### Young's modulus, density, band gap and effective hole mass of crystals of space group P2_1/c that contain oxygen

For 6 crystals of space group P2_1/c that contain oxygen, the table gives the Young's modulus, density, band gap and effective hole mass as calculated with PBE using the unnamed plane-wave code.

```
crystal    Young's modulus (GPa)  density (g/cm³)  band gap (eV)  hole mass (mₑ)
HfO2                      245.72             9.85            4.0             2.5
LaScAl2O6                 117.00             4.50            3.8             2.5
LuScAl2O6                 172.63             5.42            3.0             1.3
ScAl2GaO6                 115.43             4.34            2.6             1.3
HfGeO4                    268.83             7.75            2.4             2.0
ScAl2InO6                 159.70             4.57            1.9             1.3
```

Crystals with a higher Young's modulus tend to have a higher density, though not in every case. HfGeO4 runs against this: its Young's modulus is higher than that of HfO2 (268.83 GPa against 245.72 GPa), yet its density is lower (7.75 g/cm³ against 9.85 g/cm³). The highest Young's modulus is found for HfGeO4 and the lowest for ScAl2GaO6, with 268.83 GPa and 115.43 GPa. With PBE, calculated band gaps tend to fall short of measured ones. The volumes given by PBE are usually slightly above measured values, and the densities slightly below.